Results for crystals that contain indium: density of states near the Fermi level and density

Here we look at 13 crystals that contain indium. For each one the table gives density of states near the Fermi level and density, calculated with r2SCAN+rVV10 using the unnamed plane-wave code.

```
crystal          structure  DOS within 0.2 eV of the Fermi level (states/eV per atom)  density (g/cm³)
TmInAu2            Heusler                                                       2.29             13.7
InGe           zinc blende                                                       0.65              5.4
Ti2InW              P4/mmm                                                       0.58              9.5
LaInPb              I4_1md                                                       0.56              8.1
In2Ni               P4/mmm                                                       0.48              8.3
In4Te3                R-3m                                                       0.45              6.7
InAg                  R-3m                                                       0.32              9.1
InCu2Sb              P-6m2                                                       0.28              8.2
InAg3               I4/mmm                                                       0.27             10.1
InCuAu2             I4/mmm                                                       0.26             14.2
In3NiCu               P3m1                                                       0.20              8.6
AlInO3    cubic perovskite                                                       0.16              6.4
In4Te3S3              C2/m                                                       0.11              5.6
```

The density does not follow the density of states near the Fermi level in any obvious way. Neither one rises or falls with the other across the table. TmInAu2 has the highest density of states near the Fermi level in the table, 2.29 states/eV per atom. At the other end, In4Te3S3 has the lowest density of states near the Fermi level, 0.11 states/eV per atom.